# Calculated mean nearest-neighbour distance and minimum direct gap of crystals that contain germanium

Table 1 lists the mean nearest-neighbour distance and minimum direct gap of 17 crystals that contain germanium, calculated at the PBE level with VASP. Only the mean atomic mass is derived from the formula, not from the calculations.

```
crystal     structure  mean atomic mass (u)  mean nearest-neighbour distance (Å)  minimum direct gap (eV)
Zr3GeO8          Amm2                  39.5                                1.973                      2.6
HfTi2GeO8        P422                  39.6                                1.933                      0.5
MgCdSiGeO6         R3                  33.3                                1.895                      2.9
GeSnTe2            Pm                 111.6                                2.906                      0.2
HfSi2Ge3         P3m1                  75.4                                2.461                      0.4
Ge4SN4O            Cm                  39.5                                1.864                      2.3
MgZnGe2O6          R3                  33.1                                1.923                      2.8
Y2GeS4          I-4m2                  54.1                                2.715                      1.4
Ge4Te2SeS        P2/m                  82.1                                2.841                      0.2
Hf3Ge3N8           R3                  61.8                                1.909                      1.3
Si4Ge             R3m                  37.0                                2.376                      1.2
Hf3GeO8            C2                  61.3                                1.862                      4.5
Si3GeO8           P-4                  23.7                                1.642                      5.0
Si7Ge9           P3m1                  53.1                                2.413                      0.3
SiGe3Sn2N8       C2/m                  42.5                                1.975                      0.6
GeSnO4           Pnc2                  42.6                                1.917                      1.1
HfSi2Ge3N8         Pm                  40.3                                1.804                      2.3
```

There is a clear tendency for the minimum direct gap to be smaller in crystals whose mean nearest-neighbour distance is larger. One departure from this trend involves Y2GeS4 and HfTi2GeO8: although the mean nearest-neighbour distance of Y2GeS4 is larger (2.715 Å versus 1.933 Å), its minimum direct gap, 1.4 eV, is larger than that of HfTi2GeO8, 0.5 eV.